Each row of the table below is one of 12 crystals of space group I4/mmm. The columns give the elastic constant C13, density of states near the Fermi level and shear modulus, which we calculated with PBE in GPAW.

```
crystal,C13 (GPa),DOS within 0.2 eV of the Fermi level (states/eV per atom),shear modulus (GPa)
Na,7.3,0.46,2.7
NaYBi,12.5,0.45,25.2
Ga3SbS4,39.9,0.48,22.5
LiAl3,41.1,0.35,35.3
VAl3,47.4,0.21,98.9
TaAl3,56.5,0.17,103.6
TaSi2,102.0,0.28,140.9
Nb2Mo,134.5,0.88,58.5
NbMo2,143.2,0.49,98.7
TaMo2,153.4,0.43,109.9
WMo2,172.0,0.58,129.3
NbRe2,208.9,0.80,131.7
```

The highest shear modulus in the table belonged to TaSi2, with 140.9 GPa, and the lowest to Na, with 2.7 GPa. The elastic constant C13 and the shear modulus tended to move together. Crystals whose elastic constant C13 was higher mostly had a shear modulus that was higher. The trend did not hold for every pair. TaMo2 had the higher elastic constant C13 (153.4 GPa against 102.0 GPa), yet its shear modulus (109.9 GPa) was lower than that of TaSi2 (140.9 GPa). We split the table into two groups. The 3 crystals that contain tantalum had a mean shear modulus of 118.1 GPa, and the rest had a mean of 67.0 GPa.